The table lists the formation energy and shear modulus of 8 crystals that contain cadmium, calculated with PET-OMat-S+D3(BJ) in UPET 0.3.1.

```
crystal	structure	formation energy (eV/atom)	shear modulus (GPa)
Zn4Be2Cd3Hg3S12	Cm	-0.633	22.58
ZnIn4CdSe8	C2	-0.554	16.67
MgCdHg2SeS3	Pm	-0.596	15.65
Cd4HgSe5	Imm2	-0.469	13.64
Cd6Te4SeS	P3	-0.425	12.51
Cd4HgTe3Se2	Imm2	-0.357	12.34
Cd6Te2SeS3	P31m	-0.521	11.85
MgCdI4	C2/m	-1.118	9.44
```

- The highest shear modulus in the table belongs to Zn4Be2Cd3Hg3S12 (22.58 GPa), the lowest to MgCdI4 (9.44 GPa).
- The formation energy does not follow the shear modulus in any clear way here.
- The mean shear modulus is 16.05 GPa among the 4 crystals that contain mercury and 12.62 GPa among the others.